### Results for films with (110) faces: ionisation energy, electron affinity and band gap

Calculated values of ionisation energy, electron affinity and band gap for 6 films with (110) faces are given below. All runs used PBEsol in the unnamed plane-wave code.

| crystal | crystal structure | film | ionisation energy (eV) | electron affinity (eV) | band gap (eV) |
|---|---|---|---|---|---|
| Cu2SiS3(110) | Cmc2_1 | 16.3 Å | 5.38 | 4.318 | 1.1 |
| NaPN2(110) | I-42d | 8.8 Å | 5.24 | 2.296 | 2.9 |
| CdGeAs2(110) | – | 8 Å, As at the surface | 4.98 | 4.423 | 0.6 |
| InAs(110) | zinc blende | 6.5 Å | 4.92 | 4.552 | 0.4 |
| Ga3Sb2As(110) | Cmc2_1 | 12.4 Å | 4.71 | 3.925 | 0.8 |
| SiGe(110) | zinc blende | 5.9 Å, H-capped | 4.67 | 3.230 | 1.4 |

NaPN2(110) came out with the largest band gap (2.9 eV), while InAs(110) had the smallest band gap (0.4 eV). A larger electron affinity tended to go with a smaller band gap in this table. One case ran the other way: Cu2SiS3(110), with the larger electron affinity (4.318 eV against 3.925 eV for Ga3Sb2As(110)), had a band gap of 1.1 eV, larger than the 0.8 eV of Ga3Sb2As(110).